**Computed outward shift of the neighbours and maximum shift of a host atom for point defects in crystals that contain zirconium**

This table gives calculated outward shift of the neighbours and maximum shift of a host atom for 8 point defects in crystals that contain zirconium. The calculations used PET-OMat-S and were run in UPET 0.3.1.

```
crystal	crystal structure	defect	mean outward shift of neighbours (Å)	max. shift of a host atom (Å)
ZrNb3C4	R-3m	Nb vacancy (site 1 of 2), cell of 31 atoms	0.04	0.07
Zr4WC5	R-3m	C vacancy (site 2 of 3), cell of 29 atoms	0.10	0.10
ZrTi3O8	Cm	Zr-on-Ti antisite (site 3 of 3), cell of 36 atoms	0.09	0.13
ZrTiO4	Pnc2	Zr vacancy, cell of 23 atoms	0.16	0.37
ZrHfO4	P-4m2	Hf-on-Zr antisite, cell of 48 atoms	-0.01	0.02
Zr2Hf3N5	R-3m	Hf-on-Zr antisite, cell of 30 atoms	-0.04	0.05
Zr3Hf	P-6m2	Hf vacancy, cell of 35 atoms	0.02	0.06
ZrTiSnSe6	–	Se vacancy (next to 1 Sn and 2 Zr), sheet, cell of 26 atoms	0.36	0.56
```

Of the crystals listed, the Se vacancy in ZrTiSnSe6 has the largest outward shift of the neighbours, at 0.36 Å, and the Hf-on-Zr antisite in Zr2Hf3N5 has the smallest, at -0.04 Å. Across the table, the outward shift of the neighbours is usually larger where the maximum shift of a host atom is larger. Against this tendency, the outward shift of the neighbours of the Zr-on-Ti antisite in ZrTi3O8 is smaller than that of the C vacancy in Zr4WC5, 0.09 Å as opposed to 0.10 Å, even though the Zr-on-Ti antisite in ZrTi3O8 has the larger maximum shift of a host atom of the two (0.13 Å as opposed to 0.10 Å).